## Films that contain tellurium and their electron affinity and band gap

Here we have 16 films that contain tellurium, and for each of them the electron affinity and band gap as calculated with PBEsol+D3(BJ). The calculations were run in GPAW. The structures used here were not relaxed with the same method. They had been relaxed earlier with PBE.

| crystal | crystal structure | film | electron affinity (eV) | band gap (eV) |
|---|---|---|---|---|
| Cd5Te3S2(110) | – | 12 Å, S at the surface | 4.7 | 0.8 |
| HgTe(110) | – | 7 Å, Te at the surface | 4.3 | 0.7 |
| Hg3TeS2(110) | – | 7 Å, S at the surface | 5.3 | 0.4 |
| Cd3TeSeS(11-20) | P3m1 | 4.4 Å | 3.8 | 1.9 |
| Te5Se(100) | P2 | 17.4 Å | 4.6 | 0.4 |
| ZnCdTe2(11-20) | R3m | 9.0 Å | 3.9 | 1.5 |
| KNaTe(001) | Pnma | 18.7 Å | 1.8 | 1.8 |
| Cd5Te3Se2(110) | – | 12 Å, Se at the surface | 4.5 | 1.0 |
| CdTe(110) | – | 12 Å, Te at the surface | 4.1 | 1.2 |
| InAuTeSe(11-20) | R3m | 9.1 Å | 4.6 | 0.7 |
| CdHgTeS(11-20) | P3m1 | 8.9 Å | 4.5 | 1.1 |
| HgZnTe2(11-20) | R3m | 9.0 Å | 4.1 | 1.1 |
| Hg3TeSe2(110) | – | 7 Å, Se at the surface | 4.9 | 0.5 |
| Cd2HgTe2Se(010) | Imm2 | 9.2 Å | 4.4 | 0.9 |
| Cd3Te2S(10-10) | – | 12 Å, S at the surface | 4.7 | 0.9 |
| Cd3Te2Se(10-10) | – | 12 Å, Se at the surface | 4.5 | 1.0 |

There is an inverse tendency here: a larger electron affinity usually comes with a smaller band gap. One exception is Cd5Te3Se2(110) compared with HgTe(110). Although the electron affinity of Cd5Te3Se2(110) is larger, at 4.5 eV against 4.3 eV, its band gap of 1.0 eV is larger than the 0.7 eV of HgTe(110).